Films that contain bismuth: mean nearest-neighbour distance, density of states near the Fermi level and work function

Calculated mean nearest-neighbour distance, density of states near the Fermi level and work function of 9 films that contain bismuth are given below. Method: PBEsol. Program: VASP 6.6.1.

| crystal | crystal structure | film | mean nearest-neighbour distance (Å) | DOS within 0.2 eV of the Fermi level (states/eV per atom) | work function (eV) |
|---|---|---|---|---|---|
| AuSnBi(11-20) | P3m1 | 6.3 Å | 2.806 | 0.53 | 4.3 |
| InNi3Bi(11-20) | P-6m2 | 4.3 Å | 2.497 | 0.90 | 4.1 |
| YBi(001) | rock salt | 18.7 Å | 3.087 | 0.13 | 4.1 |
| PtBi2(100) | I4/mmm | 5.1 Å | 2.854 | 0.52 | 4.1 |
| SnBi(100) | I-4m2 | 15.5 Å | 3.120 | 0.51 | 4.1 |
| Mg3Cd2Bi5(11-20) | – | 9 Å, Cd at the surface | 3.023 | 0.30 | 3.9 |
| Ni3Bi4(001) | C2/m | 16.3 Å | 2.609 | 0.60 | 4.2 |
| BaCu2BiAs(101) | – | 8 Å, Bi at the surface | 2.617 | 0.52 | 4.5 |
| BiAs(100) | – | 11 Å, As at the surface | 2.705 | 0.15 | 4.3 |

The table shows a tendency toward a lower density of states near the Fermi level in crystals with a larger mean nearest-neighbour distance. Compare PtBi2(100) and BiAs(100): mean nearest-neighbour distance 2.854 Å against 2.705 Å, density of states near the Fermi level 0.52 states/eV per atom against 0.15 states/eV per atom. Here the larger mean nearest-neighbour distance comes with a density of states near the Fermi level that is higher. The density of states near the Fermi level of InNi3Bi(11-20), 0.90 states/eV per atom, is the highest in the table. That of YBi(001), 0.13 states/eV per atom, is the lowest.